I have now computed mean nearest-neighbour distance, maximum zone-centre phonon frequency without LO shift and minimum optical phonon frequency for 8 crystals that contain germanium with revPBE+D3(BJ), running CP2K, and the results are collected in the following table. I list the mean atomic mass for reference. It comes from the chemical formula, not from the calculations.

| crystal | mean nearest-neighbour distance (Å) | max. phonon at Γ, no LO shift (cm⁻¹) | mean atomic mass (u) | min. optical phonon at Γ (cm⁻¹) |
|---|---|---|---|---|
| GePbAs2 (R3m) | 2.5144 | 299 | 107.4 | 31.03 |
| Si3Ge2PbC2 (P3m1) | 2.0717 | 737 | 57.6 | 50.99 |
| Si3Ge2SnC2 (P3m1) | 2.0608 | 735 | 46.5 | 56.31 |
| Mg2GeSnO6 (R3) | 1.9693 | 657 | 33.6 | 170.01 |
| SiGeSn2O8 (P2/m) | 1.8925 | 840 | 38.8 | 103.91 |
| ZnGeN2 (R3m) | 1.8776 | 754 | 41.5 | 116.62 |
| ZnGeN2 (P3m1) | 1.8775 | 755 | 41.5 | 121.69 |
| SiGeO4 (Cmmm) | 1.8115 | 879 | 27.5 | 178.05 |

Among these results, SiGeO4 has the smallest mean nearest-neighbour distance (1.8115 Å) and GePbAs2 the largest mean nearest-neighbour distance (2.5144 Å). Broadly, a crystal with a larger mean nearest-neighbour distance has a lower minimum optical phonon frequency in these results. The trend does not hold for Mg2GeSnO6 and ZnGeN2 (R3m). Although the mean nearest-neighbour distance of Mg2GeSnO6 is larger (1.9693 Å compared with 1.8776 Å), its minimum optical phonon frequency of 170.01 cm⁻¹ is higher than the 116.62 cm⁻¹ of ZnGeN2 (R3m).

Whether all of these crystals can actually be made is not shown by calculations like these, and some of them exist only on paper.